### A table of computed transverse speed of sound and minimum optical phonon frequency for crystals of space group C2

Using PET-OMat-S in UPET 0.3.1, we computed the transverse speed of sound and minimum optical phonon frequency of 17 crystals of space group C2. The table summarizes these results.

| crystal | transverse speed of sound (km/s) | min. optical phonon at Γ (cm⁻¹) |
|---|---|---|
| Si3Ge3N8 | 5.26 | 181 |
| V2Si3Ge | 4.77 | 160 |
| Si3Ge2SnN8 | 4.66 | 139 |
| ZrTi2NbSi6Ge2 | 4.26 | 139 |
| TiTaSi2Ge2 | 3.59 | 116 |
| TaNbP2 | 3.59 | 112 |
| W2MoSi4Ge2 | 3.49 | 126 |
| Hf2Si3Ge | 3.18 | 109 |
| Ta3SiGe5 | 3.00 | 86 |
| Al2Ga2P3Cl3 | 2.93 | 84 |
| Mg3Zn3In4N8 | 2.25 | 58 |
| Hf3Ge3N8 | 2.24 | 49 |
| AlInCdTe2S2 | 1.87 | 48 |
| In2Cu2Te3S | 1.87 | 51 |
| ScAlCdTe2S2 | 1.73 | 43 |
| In4NiAuSn4 | 1.45 | 40 |
| ZnHg2Te3 | 1.17 | 24 |

We observe a positive trend between the minimum optical phonon frequency and the transverse speed of sound. Exceptions may occur. The trend does not hold for W2MoSi4Ge2 and TaNbP2. W2MoSi4Ge2 has a minimum optical phonon frequency of 126 cm⁻¹, which is higher than the 112 cm⁻¹ of TaNbP2. Its transverse speed of sound of 3.49 km/s is still lower than the 3.59 km/s of TaNbP2.